# Point defects in crystals that contain tantalum, calculated outward shift of the neighbours, density of states near the Fermi level and maximum shift of a host atom

The outward shift of the neighbours, density of states near the Fermi level and maximum shift of a host atom given here for 13 point defects in crystals that contain tantalum come from PBE calculations in VASP.

```
crystal	crystal structure	defect	mean outward shift of neighbours (Å)	DOS within 0.4 eV of the Fermi level (states/eV per atom)	max. shift of a host atom (Å)
TiTaSiC3	Imm2	Ta vacancy, cell of 29 atoms	0.152	0.16	0.17
ScTaC2	R-3m	Ta-on-Sc antisite, cell of 28 atoms	-0.056	0.18	0.06
TaNbN2	P-6m2	Ta vacancy, cell of 31 atoms	0.078	0.25	0.14
TaW2Si6	Fmmm	Si-on-W antisite, cell of 27 atoms	0.046	0.27	0.22
HfTi2TaSi8	Pm	Si vacancy (site 4 of 8), cell of 23 atoms	-0.027	0.30	0.14
Ta3Si5Ge	C2	Ta vacancy (10-fold site), cell of 26 atoms	-0.069	0.30	0.15
TaSiC2	P6_3mc	Ta-on-Si antisite, cell of 32 atoms	0.122	0.34	0.17
Ta2VC3	P-3m1	Ta-on-V antisite, cell of 24 atoms	0.039	0.39	0.04
TaNb2WC2	P3m1	Ta vacancy, cell of 23 atoms	0.051	0.44	0.09
ZrTaAlC	P-3m1	Al vacancy, cell of 31 atoms	-0.013	0.45	0.09
TaAl6Cu2Mo2	Cm	Cu-on-Al antisite (next to 5 Al, 3 Cu, 2 Mo and 2 Ta), cell of 33 atoms	-0.020	0.51	0.20
Ti2TaAl8Ru	Amm2	Al vacancy (next to 6 Al, 2 Ru, 1 Ta and 3 Ti), cell of 35 atoms	-0.027	0.53	0.28
TaRu3	Cu3Au type	Ru-on-Ta antisite, cell of 32 atoms	-0.057	1.08	0.06
```

The Al vacancy in Ti2TaAl8Ru has the largest maximum shift of a host atom in the table (0.28 Å), the Ta-on-V antisite in Ta2VC3 the smallest maximum shift of a host atom (0.04 Å). Across these crystals, maximum shift of a host atom and outward shift of the neighbours vary without a clear connection.